Point defects in crystals that contain sulfur compared by maximum gap near the Fermi level and maximum atomic spin moment

We calculated the maximum gap near the Fermi level and maximum atomic spin moment of 6 point defects in crystals that contain sulfur with r2SCAN+rVV10 in VASP, and the table summarizes the results. We took the structures as relaxed with PBE+D3(BJ) and did not relax them again.

```
crystal,crystal structure,defect,max. gap near the Fermi level (eV),max. spin moment of an atom (μB)
Sb2SeSI2,P2_1/m,"Ti-doped, cell of 24 atoms",0.74,0.83
Sb2S3,Pnma,4.17% P,0.82,0.26
Sn4SeS7,Pm,7.14% P,0.65,0.24
GeSnS4,P3m1,"In-doped, cell of 24 atoms",0.41,0.09
Al4TeSeS2,P3m1,"I-doped, +1.5% biaxial strain in the (0001) plane, cell of 32 atoms",0.35,0.06
ZrSn2Se2S4,P3m1,"Sn interstitial, cell of 37 atoms",0.38,0.00
```

The maximum gap near the Fermi level is largest for Sb2S3 with 4.17% P (0.82 eV) and smallest for I-doped Al4TeSeS2 (0.35 eV). The maximum gap near the Fermi level and the maximum atomic spin moment tend to go together in this table: a larger maximum gap near the Fermi level usually comes with a larger maximum atomic spin moment. Sb2S3 with 4.17% P and Ti-doped Sb2SeSI2 go against this trend. Sb2S3 with 4.17% P has the larger maximum gap near the Fermi level of the two (0.82 eV against 0.74 eV), yet its maximum atomic spin moment (0.26 μB) is smaller than that of Ti-doped Sb2SeSI2 (0.83 μB).